## Calculated mean nearest-neighbour distance and band gap of crystals of space group R3

The following table gathers 9 crystals of space group R3, together with their mean nearest-neighbour distance and band gap as calculated at the PBEsol level in Quantum ESPRESSO. The mean atomic mass in the table is not a result of the calculations, since it follows directly from the chemical formula.

```
crystal      mean nearest-neighbour distance (Å)  mean atomic mass (u)  band gap (eV)
VBe2BO6                                     1.51                 17.58           2.99
Al5BN6                                      1.76                 19.15           4.31
Sc4Al3GaO12                                 1.95                 26.12           4.33
KLiNb2O6                                    1.98                 32.78           2.74
MnFeCo6Si8                                  2.28                 43.07           0.00
Co3MoSi3Ge                                  2.32                 53.70           0.00
Co3PtSi4                                    2.34                 60.53           0.00
AlGaBi2O6                                   2.00                 61.07           2.89
Fe3PdPt3                                    2.63                122.74           0.00
```

Averaged over the 3 crystals that contain aluminium, the band gap comes to 3.84 eV, compared with 0.96 eV for the rest of the table. On the whole, the mean nearest-neighbour distance falls as the band gap rises: where the band gap is larger, the mean nearest-neighbour distance is usually smaller. Contrary to this tendency, Sc4Al3GaO12 has a larger band gap than VBe2BO6 (4.33 eV against 2.99 eV), while its mean nearest-neighbour distance is larger (1.95 Å against 1.51 Å).

With PBEsol, calculated band gaps usually come out smaller than the measured values.